Below are 8 elemental crystals with their Fermi velocity and density of states near the Fermi level, each calculated with LDA (VWN) using FLEUR MaX-R8.1. The structures were relaxed beforehand with PBEsol.

```json
[
  {"crystal": "Ag", "structure": "P6_3/mmc", "mean Fermi velocity (×10⁵ m/s)": 13.7, "DOS within 0.2 eV of the Fermi level (states/eV per atom)": 0.270},
  {"crystal": "Au", "structure": "fcc", "mean Fermi velocity (×10⁵ m/s)": 13.3, "DOS within 0.2 eV of the Fermi level (states/eV per atom)": 0.285},
  {"crystal": "Pb", "structure": "diamond", "mean Fermi velocity (×10⁵ m/s)": 8.2, "DOS within 0.2 eV of the Fermi level (states/eV per atom)": 0.281},
  {"crystal": "Pt", "structure": "bcc", "mean Fermi velocity (×10⁵ m/s)": 6.7, "DOS within 0.2 eV of the Fermi level (states/eV per atom)": 0.972},
  {"crystal": "Fe", "structure": "bcc", "mean Fermi velocity (×10⁵ m/s)": 4.1, "DOS within 0.2 eV of the Fermi level (states/eV per atom)": 0.994},
  {"crystal": "Ti", "structure": "fcc", "mean Fermi velocity (×10⁵ m/s)": 3.6, "DOS within 0.2 eV of the Fermi level (states/eV per atom)": 1.658},
  {"crystal": "Pt", "structure": "P6_3/mmc", "mean Fermi velocity (×10⁵ m/s)": 3.4, "DOS within 0.2 eV of the Fermi level (states/eV per atom)": 1.749},
  {"crystal": "Sr", "structure": "bcc", "mean Fermi velocity (×10⁵ m/s)": 2.9, "DOS within 0.2 eV of the Fermi level (states/eV per atom)": 1.075}
]
```

Crystals with a higher density of states near the Fermi level mostly have a lower Fermi velocity. Au runs against this: its density of states near the Fermi level is higher than that of Pb (0.285 states/eV per atom against 0.281 states/eV per atom), but its Fermi velocity is higher (13.3 ×10⁵ m/s against 8.2 ×10⁵ m/s). For Au and Pb, the density of states near the Fermi level is close (0.285 states/eV per atom, 0.281 states/eV per atom), while the Fermi velocity is not (13.3 ×10⁵ m/s, 8.2 ×10⁵ m/s). The Fermi velocity is highest for Ag (13.7 ×10⁵ m/s) and lowest for Sr (2.9 ×10⁵ m/s).